Table of densities of states near the Fermi level for crystals of three elements

LDA (VWN) calculations in FLEUR give the densities of states near the Fermi level shown below for 10 crystals of three elements. Prior to these runs, each structure was relaxed with PBE+D3(BJ). Unlike the other columns, the mean atomic mass follows from the formula alone.

<table>
<tr><th>crystal</th><th>structure</th><th>mean atomic mass (u)</th><th>DOS within 0.2 eV of the Fermi level (states/eV per atom)</th></tr>
<tr><td>HgPtSb3</td><td>I4mm</td><td>152.2</td><td>0.538</td></tr>
<tr><td>CdPtSb3</td><td>I4mm</td><td>134.6</td><td>0.509</td></tr>
<tr><td>PtTeSe</td><td>P3m1</td><td>133.9</td><td>0.345</td></tr>
<tr><td>ZnPtSb3</td><td>I4mm</td><td>125.1</td><td>0.518</td></tr>
<tr><td>VSnTe4</td><td>P2/m</td><td>113.3</td><td>0.645</td></tr>
<tr><td>ReSeS</td><td>P-3m1</td><td>99.1</td><td>0.629</td></tr>
<tr><td>ReSeS</td><td>P6_3mc</td><td>99.1</td><td>0.719</td></tr>
<tr><td>ReMoS4</td><td>Cm</td><td>68.4</td><td>0.437</td></tr>
<tr><td>VReS4</td><td>P-6m2</td><td>60.9</td><td>0.872</td></tr>
<tr><td>ZnSiN2</td><td>P-6m2</td><td>30.4</td><td>0.270</td></tr>
</table>

Here the mean atomic mass and the density of states near the Fermi level are not clearly related. Values of density of states near the Fermi level run from 0.270 states/eV per atom (ZnSiN2) up to 0.872 states/eV per atom (VReS4).